### Density and lattice parameter a for a set of crystals of space group Imm2

We used VASP with rVV10 to calculate the density and lattice parameter a of 7 crystals of space group Imm2. The table shows the values.

| crystal | density (g/cm³) | a (Å) |
|---|---|---|
| TaNbBi2 | 11.98 | 3.855 |
| TaNbN2 | 11.15 | 2.939 |
| HfVP2 | 7.48 | 3.274 |
| GaB2Sb3 | 5.70 | 3.945 |
| GaB2As3 | 5.11 | 3.615 |
| Nb3MoS8 | 4.43 | 3.336 |
| GaB2P3 | 3.52 | 3.414 |

No clear relation between the density and the lattice parameter a is apparent in these data. Going down the group, the density grows step by step: GaB2P3 3.52 g/cm³, GaB2As3 5.11 g/cm³, GaB2Sb3 5.70 g/cm³.